Tabulated are calculated elastic constant C11 and volume per atom (PET-OMat-S, UPET 0.3.1) for 9 crystals that contain yttrium.

| crystal | structure | C11 (GPa) | volume per atom (Å³) |
|---|---|---|---|
| YAl3O6 | R3 | 356 | 9.888 |
| NaYCo4O8 | F-43m | 173 | 10.707 |
| Y3Al2GaN6 | P3m1 | 184 | 14.640 |
| YPd3 | Cu3Au type | 162 | 17.555 |
| YAg3B | Pm-3m | 185 | 18.003 |
| TbYGa4 | P6/mmm | 164 | 21.165 |
| Y3Si2I | P-3m1 | 82 | 27.673 |
| Y3Te3N | P-62m | 85 | 28.415 |
| NaYBr2Cl2 | R3m | 36 | 28.698 |

Where the elastic constant C11 is higher, the volume per atom is usually smaller. The trend does not hold for YAg3B and NaYCo4O8: with a higher elastic constant C11 (185 GPa against 173 GPa), YAg3B has a larger volume per atom (18.003 Å³ against 10.707 Å³). Extremes of volume per atom: NaYBr2Cl2 at 28.698 Å³ and YAl3O6 at 9.888 Å³.